Calculated ionisation energy and minimum direct gap of films with (110) faces

Data: ionisation energy and minimum direct gap of 12 films with (110) faces, each value calculated in GPAW with PBEsol. The structures used here are those relaxed with PBE.

```
crystal	crystal structure	film	ionisation energy (eV)	minimum direct gap (eV)
In5Sb3P2(110)	–	12 Å, P at the surface	4.72	0.31
LiCdAs(110)	half-Heusler	8.9 Å	4.26	0.52
GeSn(110)	zinc blende	8.8 Å, H-capped	4.52	0.56
Pb3SeS2(110)	I4/mmm	9.1 Å	4.46	0.83
GaAs(110)	zinc blende	12.2 Å	4.88	0.90
InP(110)	–	8 Å, P at the surface	5.25	1.16
BaTe(110)	rock salt	22.6 Å	4.00	1.27
BP(110)	zinc blende	6.4 Å	5.78	1.46
Si(110)	Ia-3	4.7 Å, H-capped	5.03	2.09
Ba2S3(110)	I4_1md	8.6 Å	4.18	2.11
KCl(110)	CsCl type	13.6 Å	5.58	4.21
CaHF(110)	half-Heusler	5.8 Å	4.63	4.30
```

The minimum direct gap ranges from 0.31 eV for In5Sb3P2(110) to 4.30 eV for CaHF(110). In this table, the ionisation energy and the minimum direct gap show no clear relation.